Below are 9 crystals with the bcc structure with their lattice parameter a, density of states near the Fermi level and Fermi velocity. Each value was calculated in VASP with r2SCAN.

```
crystal   a (Å)  DOS within 0.2 eV of the Fermi level (states/eV per atom)  mean Fermi velocity (×10⁵ m/s)
Sc       3.6904                                                      2.256                           2.370
Mg       3.5496                                                      0.384                          11.483
Hf       3.5342                                                      1.857                           3.915
As       3.3439                                                      0.511                          15.150
Ga       3.3080                                                      0.383                          17.483
Ag       3.2670                                                      0.271                          14.440
Tc       3.0599                                                      1.294                           6.318
Rh       3.0576                                                      1.501                           4.350
Co       2.7986                                                      0.955                           4.921
```

The density of states near the Fermi level does not follow the lattice parameter a in any clear way in these data. The lattice parameter a is largest for Sc and smallest for Co. The values are 3.6904 Å and 2.7986 Å.